Computed lattice parameter a and formation energy of crystals of the CsCl type

Calculations with HSE06, run in VASP 6.6.1, gave the lattice parameter a and formation energy of 11 crystals of the CsCl type, which are listed in the table. The mean atomic mass in the table was not a result of the calculations but followed from the formula of each crystal.

| crystal | a (Å) | formation energy (eV/atom) | mean atomic mass (u) |
|---|---|---|---|
| RuSi | 2.8995 | -0.84 | 65 |
| CuPd | 3.0009 | -0.22 | 85 |
| CuAg | 3.0988 | 0.09 | 86 |
| RuGe | 2.9975 | -0.41 | 87 |
| AlIr | 2.9875 | -1.18 | 110 |
| AlPt | 3.0648 | -1.10 | 111 |
| TiPt | 3.1570 | -0.86 | 121 |
| CuAu | 3.0908 | -0.07 | 130 |
| NbPt | 3.2213 | -0.33 | 144 |
| AuSn | 3.5219 | 0.05 | 158 |
| TaPt | 3.2229 | -0.34 | 188 |

- AuSn gave the largest lattice parameter a of all the crystals listed (3.5219 Å), and RuSi gave the smallest lattice parameter a (2.8995 Å).
- The mean atomic mass and the lattice parameter a mostly rose together: crystals with a higher mean atomic mass generally showed a larger lattice parameter a.
- Comparing AlIr with CuPd went against the tendency: the mean atomic mass of AlIr was higher (110 u against 85 u), yet its lattice parameter a was smaller (2.9875 Å against 3.0009 Å).
- Another exception was found for AlPt and CuAg. Although the mean atomic mass of AlPt was higher (111 u, compared with 86 u for CuAg), its lattice parameter a of 3.0648 Å was smaller than the 3.0988 Å of CuAg.